**Computed Young's modulus, transverse speed of sound and Fermi velocity of crystals of space group R-3m**

Calculations with PBEsol in VASP 6.6.1 supplied the Young's modulus, transverse speed of sound and Fermi velocity shown for the 7 crystals of space group R-3m in this table.

```
crystal  Young's modulus (GPa)  transverse speed of sound (km/s)  mean Fermi velocity (×10⁵ m/s)
MgCd                        43                             1.733                          12.254
Mg                          51                             3.323                          10.226
HfNbB2                     313                             3.620                           6.397
Rh                         361                             3.318                           4.104
YHfN2                      402                             4.130                           8.999
ZrVN2                      416                             4.862                           4.478
Ir                         494                             2.913                           5.395
```

As a rule, though with exceptions, a crystal whose Fermi velocity is higher has a lower Young's modulus. Compare Ir with Rh. The former has the higher Fermi velocity, 5.395 ×10⁵ m/s against 4.104 ×10⁵ m/s, but its Young's modulus is higher, 494 GPa against 361 GPa. Of the crystals in the table, MgCd has the highest Fermi velocity, at 12.254 ×10⁵ m/s, and Rh has the lowest, at 4.104 ×10⁵ m/s.